Crystals that contain zinc: mean nearest-neighbour distance and density

The mean nearest-neighbour distance and density in this table were calculated for 18 crystals that contain zinc with r2SCAN. The calculations were run in VASP.

| crystal | structure | mean nearest-neighbour distance (Å) | density (g/cm³) |
|---|---|---|---|
| Na3LiZn2S4 | Imm2 | 2.47 | 2.8 |
| Mg3Zn2O5 | R-3m | 2.10 | 5.0 |
| ZnCo2Si | P4/mmm | 2.37 | 8.1 |
| ZnCd2Co6Si3 | Cmmm | 2.41 | 8.5 |
| Mg2ZnCdTe4 | Cm | 2.73 | 4.7 |
| Mg5ZnO6 | C2/m | 2.10 | 4.2 |
| Ba2ZnTeO6 | Fm-3m | 2.15 | 6.9 |
| Zn2Cd2TeS3 | P3m1 | 2.43 | 4.9 |
| Mg4ZnCdO6 | Cm | 1.98 | 4.1 |
| Zn2Ni5Cu | I4/mmm | 2.50 | 9.1 |
| ZnPb2Te3 | P-3m1 | 3.09 | 7.7 |
| Ca2ZnP2 | I4/mmm | 2.47 | 2.7 |
| Zn3Te2Se | C222 | 2.60 | 6.1 |
| Zn4Te2SeS | P-42m | 2.46 | 5.3 |
| ZnAl2In2CdO8 | Imm2 | 1.98 | 6.0 |
| MgZnO2 | P4/nmm | 2.10 | 5.3 |
| ZnPtSi | half-Heusler | 2.52 | 9.8 |
| Mg2ZnCdTe2O2 | Pm | 2.20 | 5.3 |

In this table, the mean nearest-neighbour distance and the density show no clear relation to each other. Although their mean nearest-neighbour distances are close (2.41 Å for ZnCd2Co6Si3, 2.43 Å for Zn2Cd2TeS3), the densities of ZnCd2Co6Si3 and Zn2Cd2TeS3 differ clearly: 8.5 g/cm³ against 4.9 g/cm³.